Using VASP 6.6.1 at the TASK level, the minimum direct gaps were computed for 15 crystals of two elements, and the table below reports them. A prior relaxation with HSE06 provided the crystal structures on which these calculations are based. The mean atomic mass is not a calculated result. It follows directly from the chemical formula.

| crystal | structure | mean atomic mass (u) | minimum direct gap (eV) |
|---|---|---|---|
| PbTe | NiAs type | 167.4 | 1.07 |
| HgTe | P3_221 | 164.1 | 1.52 |
| PbTe | rock salt | 167.4 | 1.73 |
| CdTe | wurtzite | 120.0 | 1.96 |
| SnS2 | Fd-3m | 60.9 | 2.18 |
| SnO2 | Pa-3 | 50.2 | 2.54 |
| Mg3N2 | P6_3/mmc | 20.2 | 2.85 |
| InCl | Cmcm | 75.1 | 3.10 |
| ZnS | P6_3mc | 48.7 | 3.79 |
| Nb2O5 | C2/m | 38.0 | 3.94 |
| SiC | P6_3mc | 20.0 | 4.16 |
| TlCl | rock salt | 119.9 | 4.53 |
| MgS | wurtzite | 28.2 | 5.98 |
| BeSe | zinc blende | 44.0 | 6.36 |
| SiN2 | Pa-3 | 18.7 | 6.98 |

Looking at the minimum direct gap column, SiN2 stands at the top with 6.98 eV, whereas PbTe (NiAs type), at 1.07 eV, has the smallest minimum direct gap of the table. For most pairs of crystals in the table, the one whose minimum direct gap is larger has the lower mean atomic mass. Not every pair fits the tendency. The minimum direct gap of TlCl (4.53 eV) is larger than that of Mg3N2 (2.85 eV), but the mean atomic mass of TlCl, 119.9 u, is higher than the 20.2 u found for Mg3N2. A mean minimum direct gap of 1.57 eV is found for the 4 crystals that contain tellurium, and one of 4.22 eV for the remaining crystals.